We calculated the band gaps of 10 crystals of space group Fmm2 with r2SCAN+rVV10 in VASP and give the results in the table. The crystal structures were relaxed beforehand with PBEsol, a different method from the one used for these values. The mean atomic mass is not a calculated result. It follows directly from the formula. Some of these crystals exist only on paper. Calculations like these do not show which of them can be made.

```
crystal       band gap (eV)  mean atomic mass (u)
Ba3Ti2O7               2.56                 51.64
Na3As2PI2              1.28                 62.95
Li2Ga2Te3Se            0.82                 76.89
Na3As2PBr2             0.80                 51.20
Rb2Zr2Au2PN3           0.73                 82.03
In4Te2SeS              0.00                103.19
Cu5PdAs2P2             0.00                 63.59
Fe3NiB2                0.00                 41.31
FeNi3B2                0.00                 42.26
Ta4C3N                 0.00                 96.73
```

There is no clear connection here between the band gap and the mean atomic mass.